The table below lists the longitudinal speed of sound, elastic constant C13 and elastic constant C11 of 9 crystals of space group R-3m that contain sulfur, all calculated with PET-OMat-S in UPET 0.3.1.

\begin{tabular}{lrrr}
\hline
crystal & longitudinal speed of sound (km/s) & C13 (GPa) & C11 (GPa) \\
\hline
Pb2SeS & 3.25 & 38 & 79.46 \\
ZnSnS2 & 4.16 & 51 & 82.63 \\
Ti2Ni3S2 & 5.81 & 102 & 181.55 \\
Pb5TeS4 & 3.28 & 36 & 79.19 \\
Cd4SnSe3S2 & 3.91 & 43 & 92.92 \\
ScTlS2 & 4.03 & 32 & 91.22 \\
Sc2SeS & 5.76 & 64 & 137.53 \\
AuIrS2 & 4.09 & 88 & 155.28 \\
Mn2TeS & 4.04 & 26 & 90.71 \\
\hline
\end{tabular}

The longitudinal speed of sound spans from 3.25 km/s for Pb2SeS up to 5.81 km/s for Ti2Ni3S2. The elastic constant C11 and the longitudinal speed of sound follow each other fairly well. A higher elastic constant C11 usually means a higher longitudinal speed of sound. An exception to this trend shows up with Cd4SnSe3S2 and ZnSnS2. Although Cd4SnSe3S2 has the higher elastic constant C11 of the two (92.92 GPa against 82.63 GPa), its longitudinal speed of sound is lower, at 3.91 km/s against 4.16 km/s.